**Band gap and mean nearest-neighbour distance of crystals that contain silicon**

For 8 crystals that contain silicon the table gives band gap and mean nearest-neighbour distance. The numbers were calculated with AM05, run in Quantum ESPRESSO 7.5.

```json
[
  {"crystal": "IrRuSi2 (P4/mmm)", "band gap (eV)": 0.00, "mean nearest-neighbour distance (Å)": 2.5382},
  {"crystal": "MoSiC2 (P-4m2)", "band gap (eV)": 0.00, "mean nearest-neighbour distance (Å)": 1.9344},
  {"crystal": "Si5Sn (P-3m1)", "band gap (eV)": 0.00, "mean nearest-neighbour distance (Å)": 2.4001},
  {"crystal": "RuSi (P2_13)", "band gap (eV)": 0.23, "mean nearest-neighbour distance (Å)": 2.3784},
  {"crystal": "ZrSiC2 (P6_3mc)", "band gap (eV)": 0.78, "mean nearest-neighbour distance (Å)": 1.9720},
  {"crystal": "HfSiC2 (P6_3mc)", "band gap (eV)": 0.97, "mean nearest-neighbour distance (Å)": 1.9670},
  {"crystal": "TiSiC2 (P6_3mc)", "band gap (eV)": 1.14, "mean nearest-neighbour distance (Å)": 1.9300},
  {"crystal": "BaSiO3 (Amm2)", "band gap (eV)": 3.13, "mean nearest-neighbour distance (Å)": 1.8635}
]
```

Swap one element down the group and the band gap follows no steady direction: TiSiC2 1.14 eV, ZrSiC2 0.78 eV, HfSiC2 0.97 eV. Band gap and mean nearest-neighbour distance roughly move against each other: where the band gap is larger, the mean nearest-neighbour distance is mostly smaller. Compare RuSi and MoSiC2. The band gap of RuSi is larger (0.23 eV against 0.00 eV), but its mean nearest-neighbour distance is larger (2.3784 Å against 1.9344 Å).

AM05 tends to give band gaps that are smaller than measured.